**Films with (010) faces, calculated mean nearest-neighbour distance and surface energy**

The table below holds mean nearest-neighbour distance and surface energy for 16 films with (010) faces. All values were calculated with CHGNet 0.3.0 using the chgnet package.

| crystal | crystal structure | film | mean nearest-neighbour distance (Å) | surface energy (J/m²) |
|---|---|---|---|---|
| LaBO3(010) | P2_1/m | 10.3 Å | 1.5762 | 0.77 |
| InAlN2(010) | Pmc2_1 | 5.8 Å | 1.9473 | 0.82 |
| La2NiSnO6(010) | P2_1/c | 5.8 Å | 2.0846 | 0.74 |
| NbWCN(010) | Cm | 7.3 Å | 2.1234 | 1.74 |
| Al3AsP2(010) | Imm2 | 5.9 Å | 2.3537 | 0.57 |
| PtIrSiGe(010) | P2_1/m | 7.2 Å | 2.4010 | 0.79 |
| ZnCd3Se2S2(010) | Cm | 4.2 Å | 2.4209 | 0.16 |
| TiNi(010) | P2_1/m | 7.9 Å | 2.4883 | 1.28 |
| TiSi2(010) | Fddd | 10.2 Å | 2.5311 | 1.11 |
| HfPdSi(010) | Pnma | 7.7 Å | 2.5326 | 1.25 |
| Ta2AsP(010) | Imm2 | 5.1 Å | 2.5376 | 1.57 |
| YNi(010) | Pnma | 6.1 Å | 2.6193 | 0.89 |
| Ba3P4(010) | Fdd2 | 18.3 Å | 2.6265 | 0.16 |
| WMo(010) | Imma | 8.9 Å | 2.6757 | 2.03 |
| Ge2TeSe(010) | Cm | 8.1 Å | 2.6869 | 0.13 |
| Ga(010) | Cmce | 3.9 Å | 2.6986 | 0.31 |

Checked surface energy against mean nearest-neighbour distance: no clear connection in these data. Range of surface energy: from 0.13 J/m² for Ge2TeSe(010) to 2.03 J/m² for WMo(010).